Calculated band gaps of crystals that contain barium

Calculated values of band gaps follow for 9 crystals that contain barium. Method: RPBE. Program: SIESTA 5.4.2. The mean atomic mass comes from the formula, not from the calculations.

| crystal | structure | band gap (eV) | mean atomic mass (u) |
|---|---|---|---|
| BaCu2As2 | C2/m | 0.000 | 82.9 |
| Ba4AlSn3 | Pmm2 | 0.000 | 116.6 |
| BaSrGa8 | C2/m | 0.000 | 78.3 |
| BaSnO3 | cubic perovskite | 0.000 | 60.8 |
| Ba3ZrTi2O9 | Cmmm | 1.942 | 49.5 |
| Ba2HfTiO6 | P4mm | 2.360 | 59.7 |
| Ba2I2O | Cmmm | 2.894 | 108.9 |
| Ba2Br2O | Cmmm | 3.048 | 90.1 |
| Ba2Cl2O | Cmmm | 3.095 | 72.3 |

In this set, the mean atomic mass does not follow the band gap in any clear way. Taking the 6 crystals that contain oxygen, the band gap averages 2.223 eV, against 0.000 eV for the remainder. Along Ba2Cl2O 3.095 eV, Ba2Br2O 3.048 eV, Ba2I2O 2.894 eV only one element changes, moving down its group. Each step lowers the band gap.

The band gaps here come from RPBE, which usually gives smaller values than measurement.